# Crystals that contain aluminium and their band gaps

We calculated the band gaps of 15 crystals that contain aluminium with PBEsol, using ABINIT 10.8.3, and collected the results in the table. Mean atomic masses were taken from the formulas, not from the calculations.

```
crystal,structure,mean atomic mass (u),band gap (eV)
Sc2AlIn3N6,Amm2,45.4,1.28
MgAl2C2,P-3m1,20.5,1.64
Al2GeC,P6_3/mmc,34.7,0.00
Sc2AlGaN4,Cm,30.3,0.94
AlGa2SbAs2,P3m1,73.0,0.00
InAlN2,Pm,42.5,1.67
ScAl2InO6,R32,31.0,3.45
AlInSbAs,P3m1,84.6,0.00
AlRu,CsCl type,64.0,0.00
ScAlO3,P6_3/mmc,24.0,2.82
GaAl3As4,P3m1,56.3,1.05
AlMo3,Pm-3n,78.7,0.00
InAlSb2,P3m1,96.3,0.40
AlIn2Sb2As,P3m1,95.8,0.00
AlBSbP,I2_12_12_1,47.6,0.17
```

In most cases a crystal with a higher mean atomic mass than another has a smaller band gap. Not every pair follows this. For InAlSb2 and Al2GeC the mean atomic mass is 96.3 u and 34.7 u, and the band gap is 0.40 eV and 0.00 eV, so InAlSb2 has the higher mean atomic mass but the larger band gap. InAlN2 is another exception: its mean atomic mass is higher than that of Sc2AlGaN4 (42.5 u against 30.3 u), yet its band gap is larger (1.67 eV against 0.94 eV). The 4 crystals that contain scandium have a mean band gap of 2.12 eV, the others one of 0.45 eV.